**Calculated formation energy, density of states near the Fermi level and band gap of crystals that contain oxygen**

Below are 10 crystals that contain oxygen with their formation energy, density of states near the Fermi level and band gap, as calculated in ABINIT 10.8.3 with PBEsol.

| crystal | formation energy (eV/atom) | DOS within 0.2 eV of the Fermi level (states/eV per atom) | band gap (eV) |
|---|---|---|---|
| V4C3O (Cmmm) | -0.9118 | 0.487 | 0.0 |
| ScTaBO (P-6m2) | -1.2701 | 0.231 | 0.0 |
| ZnCuO2 (R-3m) | -0.8440 | 0.557 | 0.0 |
| La3ZrO (Pm-3m) | -1.0955 | 1.016 | 0.0 |
| Y6Al2O (Fm-3m) | -0.8555 | 0.772 | 0.0 |
| NbVO4 (Cmmm) | -2.5612 | 0.562 | 0.0 |
| ScNbO2 (R-3m) | -2.3259 | 0.354 | 0.0 |
| AgWO3 (cubic perovskite) | -1.4751 | 0.223 | 0.0 |
| Ti4C3O (Cmmm) | -1.4467 | 0.314 | 0.0 |
| InAgO (P4/mmm) | -0.2291 | 0.187 | 0.0 |

In terms of formation energy, NbVO4 sits at the low end with -2.5612 eV/atom and InAgO at the high end with -0.2291 eV/atom. Sorting by density of states near the Fermi level does not bring the formation energy into any recognisable order. With a density of states near the Fermi level of 0.557 states/eV per atom for ZnCuO2 and 0.562 states/eV per atom for NbVO4, the two are almost equal there, yet the formation energy is -0.8440 eV/atom against -2.5612 eV/atom.

Keep in mind that PBEsol tends to give band gaps smaller than the measured values.